Computed minimum direct gaps of selected crystals of four elements

Using SCAN as implemented in VASP, the minimum direct gaps of 16 crystals of four elements were calculated. The results are shown below. All structures used here had first been relaxed with PBE. The mean atomic mass is taken from the formula of each crystal, not from the calculations.

```
crystal,minimum direct gap (eV),mean atomic mass (u)
ZrTiPb2O6 (I4mm),3.189,65
BaAl2SnO6 (R3),2.277,41
HgPbTeS (R3m),0.394,142
CaCdCo4O8 (F-43m),1.916,37
RbNaICl (P4mm),4.375,68
SrMg2Sn2S5 (I4/mmm),0.379,53
LaTi2AgO6 (P4/mmm),2.548,44
TiSnPb2O6 (Pmm2),2.330,68
AlInAsP (Pmm2),1.259,62
LiAlSn2O6 (Pmm2),1.006,37
K3NaCr2O8 (P-3m1),3.160,27
Al2In2BN5 (R3m),0.607,36
TaAu3Se3S (R3m),0.888,130
KScSn2O6 (Amm2),2.269,42
Li2NbBiO6 (R-3),1.753,41
Sr2PtWO6 (I4/m),1.150,65
```

The minimum direct gap ranges from 0.379 eV for SrMg2Sn2S5 to 4.375 eV for RbNaICl. The minimum direct gap does not follow the mean atomic mass in any clear way here.